The longitudinal speed of sound and Debye temperature of 13 crystals of space group Pmm2 are shown below. They were computed with MACE at the MACE-MPA-0 level. The mean atomic mass was not computed in the calculations. It is derived from the formula.

```
crystal,mean atomic mass (u),longitudinal speed of sound (km/s),elastic Debye temperature (K)
MgZnHg2Te4,125.2,3.06,160.0
TaCd2SbAs4,103.4,3.18,122.3
AlAg6Sn,99.1,3.37,192.8
NiRu3,90.5,6.57,502.5
Ti2TaNbCu2Ru2,87.4,4.90,290.2
Ni2CuSn,74.9,4.71,323.4
FeNiCuPd,71.1,5.34,393.9
AlSb3P4,64.5,3.86,238.1
Al4Ni2CuIr,60.1,5.83,408.5
Fe3Co5,57.8,6.08,456.3
NbVCN,42.5,8.39,624.0
SrCaZr2O6,40.6,6.31,428.4
HfSi2GeO8,36.3,8.08,715.8
```

- Crystals with a higher Debye temperature mostly have a higher longitudinal speed of sound as well.
- Compare MgZnHg2Te4 and TaCd2SbAs4. The Debye temperature is 160.0 K for MgZnHg2Te4 and 122.3 K for TaCd2SbAs4. The longitudinal speed of sound is 3.06 km/s for MgZnHg2Te4 and 3.18 km/s for TaCd2SbAs4. So MgZnHg2Te4 has the higher Debye temperature but the lower longitudinal speed of sound.
- Of the crystals in the table, NbVCN has the highest longitudinal speed of sound, at 8.39 km/s. MgZnHg2Te4 has the lowest, at 3.06 km/s.

Not every crystal listed here is known to be possible to make. Calculations of this kind cannot decide this, and some of the crystals exist only on paper.